## Maximum gap near the Fermi level and substitution energy calculated for point defects in crystals that contain tantalum

Calculations with PBEsol in VASP give the maximum gap near the Fermi level and substitution energy of the 13 point defects in crystals that contain tantalum listed in the table below.

```
crystal	crystal structure	defect	max. gap near the Fermi level (eV)	substitution energy (eV)
ScTaSiGeO8	I-4m2	Zr-doped, cell of 48 atoms	3.840	0.444
Li7TaO6	R3	Se-doped, cell of 56 atoms	3.372	4.295
GdTaO4	P2/c	Zr-doped, cell of 24 atoms	3.292	1.186
K3TaO8	I-42m	Na-doped, cell of 24 atoms	3.005	0.598
Ba4Ta2O9	P6_3/m	Mo-doped, cell of 30 atoms	2.807	3.658
Li2Ta2PbO7	I4/mmm	Cd-doped, cell of 24 atoms	2.572	3.715
Ba2TaBiO6	R-3	Zr-doped, cell of 40 atoms	2.196	0.521
ScTa2AlO8	Imm2	W-doped, cell of 36 atoms	1.937	3.262
LiTaO3	R3c	Re-doped, cell of 40 atoms	1.738	5.140
Ta2O5	C2/m	N-doped, cell of 28 atoms	1.725	4.933
MgTa2O6	P4_2/mnm	Ir-doped, cell of 36 atoms	1.554	8.480
Ta3NbO10	Amm2	N-doped, cell of 28 atoms	1.227	5.066
MgTiTa2O8	P2	Ru-doped, cell of 24 atoms	0.703	7.364
```

Of all the crystals in the table, Ir-doped MgTa2O6 has the highest substitution energy, 8.480 eV, and Zr-doped ScTaSiGeO8 the lowest, 0.444 eV. A higher substitution energy mostly goes together with a smaller maximum gap near the Fermi level in this table, although some crystals depart from this. The tendency does not hold for Se-doped Li7TaO6 and Zr-doped Ba2TaBiO6. Here the crystal with the higher substitution energy, Se-doped Li7TaO6 (4.295 eV against 0.521 eV), has the larger maximum gap near the Fermi level: 3.372 eV against 2.196 eV. Here the defects carry no charge, and atoms added or removed are exchanged with the pure elements.